### Crystals of two elements: Fermi velocity and density of states near the Fermi level

The table lists the Fermi velocity and density of states near the Fermi level of 12 crystals of two elements, calculated with PBE in VASP. All structures had been relaxed with PBEsol prior to these calculations. Mean atomic masses are derived from the formulae and do not result from the calculations.

```
crystal           mean atomic mass (u)  mean Fermi velocity (×10⁵ m/s)  DOS within 0.2 eV of the Fermi level (states/eV per atom)
Cr2Tl (I4/mmm)                  102.79                           2.997                                                      0.917
FeRh (CsCl type)                 79.38                           3.118                                                      1.007
Ti2O (CdI2 type)                 37.24                           3.691                                                      0.363
ScSi (Cmcm)                      36.52                           4.301                                                      0.519
NiCu3 (Cmmm)                     62.33                           4.826                                                      0.514
FePt (P4/mmm)                   125.46                           5.261                                                      0.628
IrRu (P-3m1)                    146.64                           5.375                                                      0.854
RuW (R-3m)                      142.45                           5.698                                                      0.920
WN (WC type)                     98.92                           7.216                                                      0.496
AlCu (WC type)                   45.26                           8.300                                                      0.239
Al3Ag (P-6m2)                    47.20                           9.333                                                      0.371
SiGe (I-4m2)                     50.36                          13.185                                                      0.362
```

The highest density of states near the Fermi level is found for FeRh, the lowest density of states near the Fermi level for AlCu. Crystals with a higher density of states near the Fermi level tend to have a higher mean atomic mass. ScSi deviates from this trend: its density of states near the Fermi level (0.519 states/eV per atom) exceeds that of SiGe (0.362 states/eV per atom), yet its mean atomic mass (36.52 u) is lower than that of SiGe (50.36 u).